### A table of maximum atomic spin moment and gap between filled and empty levels for point defects in crystals that contain oxygen

For 11 point defects in crystals that contain oxygen, the following table gives the maximum atomic spin moment and gap between filled and empty levels as calculated with HSE06+D3(BJ)-ATM in the unnamed code. The atomic positions and cell shapes were relaxed in advance, using PBEsol.

```
crystal     crystal structure                                                                  defect  max. spin moment of an atom (μB)  gap between filled and empty levels (eV)
ScGaO3                    R3c                                                                  25% Sn                             0.167                                      0.15
Ba3HfTi2O9               Cmm2                                               P-doped, cell of 30 atoms                             0.412                                      1.30
HfSiO4                   Cmmm                                                                   25% P                             0.425                                      0.71
SnO2                     Pbca                                            Sn vacancy, cell of 47 atoms                             0.753                                      0.76
TiSi2O6                    C2                                              Ga-doped, cell of 36 atoms                             0.161                                      0.00
Zn2CuAs2O8                P-1                                              Sn-doped, cell of 26 atoms                             0.742                                      1.25
ZnO                 rock salt                                            Zn vacancy, cell of 53 atoms                             0.151                                      0.00
LuGaO3                     Cm                              Ga vacancy (4-fold site), cell of 29 atoms                             0.596                                      0.33
MgZnO2                   R-3m  Zn vacancy, −1.5% biaxial strain in the (0001) plane, cell of 27 atoms                             0.201                                      0.00
SrTiGeO5               P2_1/c                               O vacancy (site 4 of 5), cell of 31 atoms                             0.603                                      0.44
MgZn4Cd3O8                 Cm                              Zn vacancy (site 3 of 3), cell of 31 atoms                             0.478                                      0.16
```

On the whole, crystals with a larger maximum atomic spin moment also have a larger gap between filled and empty levels, though not every pair follows this. The O vacancy in SrTiGeO5 goes against this: its maximum atomic spin moment is larger than that of P-doped Ba3HfTi2O9 (0.603 μB against 0.412 μB), yet its gap between filled and empty levels is smaller (0.44 eV against 1.30 eV). The maximum atomic spin moment ranges from 0.151 μB for the Zn vacancy in ZnO up to 0.753 μB for the Sn vacancy in SnO2.